# Density of states near the Fermi level, mean nearest-neighbour distance and formation energy computed for crystals that contain silver

The data set contains 12 crystals that contain silver. For each, the density of states near the Fermi level, mean nearest-neighbour distance and formation energy were calculated with PBEsol, using VASP. These calculations do not indicate which of the crystals can actually be made. Some of the entries exist only on paper.

```
crystal            DOS within 0.2 eV of the Fermi level (states/eV per atom)  mean nearest-neighbour distance (Å)  formation energy (eV/atom)
MgZnAg2H6 (Fm-3m)                                                       0.07                                 1.95                      0.4350
Ag3Ru3Mo2 (Amm2)                                                        0.67                                 2.62                      0.3769
Fe2CoAg (Cmmm)                                                          0.58                                 2.44                      0.2599
AgPt2Ir (C2/m)                                                          1.36                                 2.72                      0.1850
Ag3P (Pmm2)                                                             0.30                                 2.78                      0.1847
Cu4Ag3 (I4/mmm)                                                         0.29                                 2.57                      0.0491
Cu5AgPtIr (Pmm2)                                                        0.47                                 2.52                      0.0370
AgPt (R-3m)                                                             0.40                                 2.78                     -0.0521
Ag2AuSn (Ama2)                                                          0.27                                 2.90                     -0.0724
In3Ni2Ag (Cmmm)                                                         0.50                                 2.64                     -0.1338
Ca4Li2CdAg (R-3m)                                                       0.92                                 3.23                     -0.1677
Ca2InAg (Amm2)                                                          0.80                                 3.04                     -0.3543
```

A larger mean nearest-neighbour distance goes, for most of the crystals, with a lower formation energy. One case that departs from this is AgPt2Ir, whose mean nearest-neighbour distance of 2.72 Å exceeds the 2.52 Å of Cu5AgPtIr, while its formation energy of 0.1850 eV/atom is higher than the 0.0370 eV/atom of Cu5AgPtIr. Within the table, the formation energy is highest for MgZnAg2H6, at 0.4350 eV/atom, and lowest for Ca2InAg, at -0.3543 eV/atom. Ag3Ru3Mo2 and In3Ni2Ag have nearly the same mean nearest-neighbour distance (2.62 Å and 2.64 Å) but clearly different values of the formation energy (0.3769 eV/atom and -0.1338 eV/atom).